Films with (100) faces: density of states near the Fermi level, surface energy and work function

The following table contains density of states near the Fermi level, surface energy and work function for 14 films with (100) faces. The values were calculated with VASP at the PBEsol level.

| crystal | crystal structure | film | DOS within 0.2 eV of the Fermi level (states/eV per atom) | surface energy (J/m²) | work function (eV) |
|---|---|---|---|---|---|
| NiSi2(100) | I4/mcm | 5.5 Å | 0.3 | 1.401 | 4.8 |
| Si7C(100) | C2/m | 7.5 Å | 0.3 | 0.071 | 4.8 |
| Rb2AgPdF6(100) | I4/mmm | 6.1 Å | 0.4 | 0.365 | 5.5 |
| AlSb(100) | I-4m2 | 16.3 Å | 0.4 | 0.530 | 4.1 |
| GaSb(100) | I-4m2 | 16.4 Å | 0.4 | 0.476 | 4.2 |
| NiCu5(100) | C2/m | 7.5 Å | 0.5 | 1.949 | 4.5 |
| NbNi3(100) | Pmmn | 6.3 Å | 0.5 | 2.429 | 4.8 |
| Al3InAs4(100) | I4/mmm | 8.1 Å | 0.5 | 0.530 | 4.7 |
| Ti2N(100) | I4_1/amd | 4.1 Å | 0.6 | 2.025 | 3.4 |
| WSiGe(100) | P4/nmm | 6.5 Å | 0.7 | 2.566 | 4.9 |
| TiSiGe(100) | Fdd2 | 7.3 Å | 0.8 | 2.078 | 4.0 |
| TiTaCo2Si2(100) | Pmn2_1 | 3.6 Å | 1.0 | 2.608 | 4.5 |
| Fe3Ni2(100) | C2/m | 17.0 Å | 1.1 | 2.480 | 4.7 |
| NiCu(100) | C2/m | 8.1 Å | 1.2 | 1.955 | 5.2 |

The highest surface energy in the table is found for TiTaCo2Si2(100) (2.608 J/m²), the lowest for Si7C(100) (0.071 J/m²). The surface energy is mostly higher where the density of states near the Fermi level is higher. An exception is formed by NiCu(100) and WSiGe(100): the density of states near the Fermi level of NiCu(100) (1.2 states/eV per atom) is higher than that of WSiGe(100) (0.7 states/eV per atom), yet its surface energy (1.955 J/m²) is lower than that of WSiGe(100) (2.566 J/m²). A mean surface energy of 2.237 J/m² is found for the 3 crystals that contain titanium, compared with 1.341 J/m² for the remainder.